This table gives the surface energy and density of states near the Fermi level of 7 films that contain titanium, as obtained from PBEsol calculations carried out in GPAW with local orbitals.

| crystal | crystal structure | film | surface energy (J/m²) | DOS within 0.2 eV of the Fermi level (states/eV per atom) |
|---|---|---|---|---|
| TiNbCN(110) | P4/mmm | 8.7 Å | 1.737 | 0.40 |
| Ti2Si3Ge(010) | P2/c | 8.3 Å | 1.697 | 0.55 |
| TiRuO4(100) | Cmmm | 9.7 Å | 1.259 | 0.56 |
| TiPtGe2(100) | Pmn2_1 | 5.5 Å | 1.638 | 0.63 |
| Ti2SiGe(010) | C2/m | 7.3 Å | 1.752 | 0.82 |
| Ti2O3(0001) | R-3c | 6.9 Å | 1.964 | 1.20 |
| Ti4CuAg(110) | P4/mmm | 6.2 Å | 2.213 | 1.75 |

Looking down the table, one sees that the density of states near the Fermi level mostly follows the surface energy: crystals with a higher surface energy usually have a higher density of states near the Fermi level. TiNbCN(110) is an exception to this trend: its surface energy is higher than that of TiRuO4(100) (1.737 J/m² against 1.259 J/m²), yet its density of states near the Fermi level is lower (0.40 states/eV per atom against 0.56 states/eV per atom). Among the crystals in the table, Ti4CuAg(110) has the highest surface energy (2.213 J/m²) and TiRuO4(100) has the lowest surface energy (1.259 J/m²).